Calculated band gap and net spin moment per atom of crystals of space group R3

The band gap and net spin moment per atom of 8 crystals of space group R3 are shown below. They were computed with Quantum ESPRESSO at the PBE level. The mean atomic mass was not computed in the calculations. It is derived from the formula. Calculations of this kind do not show whether all of these crystals can be made. Some of them exist only on paper.

| crystal | mean atomic mass (u) | band gap (eV) | net moment per atom (μB) |
|---|---|---|---|
| MnFeP2O6 | 26.9 | 0.792 | 0.1 |
| V3GaO6 | 31.9 | 0.000 | 0.2 |
| TiCr3O6 | 30.0 | 0.000 | 0.2 |
| Sc2CrFeO6 | 29.4 | 0.542 | 0.2 |
| CoIrW3Mo3 | 136.3 | 0.000 | 0.2 |
| VAlNi2O6 | 29.1 | 0.414 | 0.4 |
| Ti2FeCoO6 | 30.7 | 0.194 | 0.7 |
| Mn2CoSnO6 | 38.4 | 0.000 | 0.9 |

The table shows a tendency. The larger the band gap, the lower the mean atomic mass, in most cases. Sc2CrFeO6 and VAlNi2O6 are an exception. Sc2CrFeO6 has the larger band gap (0.542 eV against 0.414 eV). Yet its mean atomic mass is higher, at 29.4 u against 29.1 u. The mean band gap is 0.509 eV for the 3 crystals that contain iron. It is 0.083 eV for the rest.